Formation energy and band gap computed for a set of crystals of four elements

Below are the calculated formation energy and band gap of 18 crystals of four elements. The calculations used AM05 as implemented in SIESTA.

| crystal | structure | formation energy (eV/atom) | band gap (eV) |
|---|---|---|---|
| TiNbSiGe | Pmm2 | -0.456 | 0.00 |
| MgZn2Hg2O5 | C2/m | -1.161 | 0.00 |
| NbWMo2Ge8 | Pmmm | -0.204 | 0.00 |
| HfW2MoO8 | P2/m | -2.240 | 0.00 |
| GaIn5Sb3As3 | Cm | -0.152 | 0.00 |
| InCd2AuSe4 | I-42m | -0.352 | 0.00 |
| Al2GaIn3N6 | Cm | -0.529 | 0.80 |
| SiGe2Sn3N8 | Pm | -0.047 | 0.91 |
| NaTiAgO3 | C2/c | -1.944 | 1.07 |
| NaAlCd2Te4 | I-42m | -0.470 | 1.27 |
| GaInTeS2 | Cc | -0.524 | 1.63 |
| BaSr2Ti3O9 | P-3m1 | -3.370 | 1.77 |
| Hf2SiGe3N8 | Pm | -0.736 | 1.86 |
| Zn4SiGeO8 | P3m1 | -1.690 | 1.95 |
| Y2TaNbO8 | Immm | -3.199 | 2.23 |
| TiSnPb2O6 | Fm-3m | -1.834 | 2.49 |
| BaSrZr2O6 | Amm2 | -3.405 | 3.12 |
| MgZnSiO4 | Imma | -2.440 | 3.13 |

There is a general tendency for a larger band gap to go with a lower formation energy. The comparison of GaInTeS2 with HfW2MoO8 runs against the tendency: the band gap of GaInTeS2 is larger (1.63 eV against 0.00 eV), whereas its formation energy is higher (-0.524 eV/atom against -2.240 eV/atom). Here, too, the tendency does not hold. For SiGe2Sn3N8, the band gap is larger than for MgZn2Hg2O5 (0.91 eV and 0.00 eV), whereas the formation energy is higher (-0.047 eV/atom and -1.161 eV/atom). The mean band gap is 1.75 eV for the 9 crystals that contain oxygen and 0.72 eV for all other entries.